Using CP2K with PBE, we obtained the density of states near the Fermi level and Fermi velocity of 9 crystals that contain platinum, listed below. We used structures previously relaxed at the PBEsol level. The mean atomic mass is set by the formula, not by the calculations.

| crystal | structure | DOS within 0.2 eV of the Fermi level (states/eV per atom) | mean atomic mass (u) | mean Fermi velocity (×10⁵ m/s) |
|---|---|---|---|---|
| FePt3 | Cmmm | 0.934 | 160 | 3.84 |
| PtIr | Pmmn | 1.084 | 194 | 4.05 |
| PtIrW2 | Pmm2 | 0.467 | 189 | 5.56 |
| NiPtRu2 | C2/m | 1.421 | 114 | 3.07 |
| CrPtSb2 | P-3m1 | 0.565 | 123 | 5.33 |
| PtTe | R-3m | 0.467 | 161 | 8.05 |
| AlNiCuPt | P4mm | 0.494 | 86 | 4.46 |
| Zr2ZnPt | P4mm | 0.596 | 111 | 4.29 |
| MnPtSn | half-Heusler | 0.604 | 123 | 5.40 |

The Fermi velocity and the density of states near the Fermi level broadly move in opposite directions: where the Fermi velocity is higher, the density of states near the Fermi level is mostly lower. Compare MnPtSn and AlNiCuPt: the Fermi velocity is higher for MnPtSn (5.40 ×10⁵ m/s against 4.46 ×10⁵ m/s), while the density of states near the Fermi level of MnPtSn is higher (0.604 states/eV per atom against 0.494 states/eV per atom).